Using MACE 0.3.16 with MACE-MPA-0, distance to the site's neighbours and change in volume per atom were computed for 10 point defects in crystals that contain strontium, and these values make up the table below.

| crystal | crystal structure | defect | mean distance to neighbours (Å) | change in volume (%) |
|---|---|---|---|---|
| Sr3MnN3 | P6_3/m | S-doped, cell of 28 atoms | 2.287 | 4.872 |
| Sr2TiO4 | I4/mmm | 5% Se | 2.592 | 4.107 |
| Sr2Cu3O5 | Cmmm | S-doped, cell of 40 atoms | 2.113 | 2.778 |
| SrCrO2 | P4/mmm | Sb-doped, cell of 32 atoms | 2.176 | 2.511 |
| SrNi4O8 | R-3m | Pd-doped, cell of 26 atoms | 2.004 | 1.902 |
| SrLiSn | P6_3/mmc | 8.33% In | 3.006 | 0.525 |
| SrCuSeF | P4/nmm | S-doped, cell of 32 atoms | 2.387 | -0.511 |
| BaSrBrN | R3m | O-doped, cell of 28 atoms | 2.753 | -0.727 |
| Sr2HfO4 | Pbam | Ca-doped, cell of 28 atoms | 2.530 | -1.314 |
| Sr2LaRuO6 | R-3 | Sc-doped, cell of 40 atoms | 2.138 | -4.123 |

Within this table, distance to the site's neighbours and change in volume per atom show no clear relation.